Calculated degree of spin polarisation near the Fermi level, net spin moment per atom, product of resistivity and mean free path and Poisson's ratio of crystals that contain cobalt

The degree of spin polarisation near the Fermi level, net spin moment per atom, product of resistivity and mean free path and Poisson's ratio of 8 crystals that contain cobalt are listed below. They were computed with VASP, using PBE.

```
crystal    structure  degree of spin polarisation (%)  net moment per atom (μB)  resistivity × mean free path (×10⁻¹⁶ Ω m²)  Poisson's ratio
MnGaCo2      Heusler                            67.91                       1.0                                       24.21           0.3028
MnCo2Si      Heusler                            99.80                       1.2                                       12.99           0.2864
AlCoCu          P3m1                            49.39                       0.4                                       10.97           0.3201
AlCoAgRu       F-43m                            63.25                       0.5                                        9.57           0.3792
AlCo2Ir       P4/mmm                             1.71                       0.7                                        8.60           0.3044
AlCo2Cu       P4/mmm                            72.87                       0.3                                        8.20           0.3059
CoNiPd          P3m1                            72.87                       0.9                                        6.15           0.3076
Co3Pd     Cu3Au type                            76.42                       1.4                                        6.01           0.2857
```

As a tendency, the Poisson's ratio is lower in crystals whose net spin moment per atom is larger. This does not hold for every pair. AlCoAgRu does not fit the pattern when set beside AlCo2Cu. Its net spin moment per atom is larger (0.5 μB against 0.3 μB). Its Poisson's ratio is higher (0.3792 against 0.3059). At the top of the range in Poisson's ratio stands AlCoAgRu, with 0.3792. At the bottom stands Co3Pd, with 0.2857.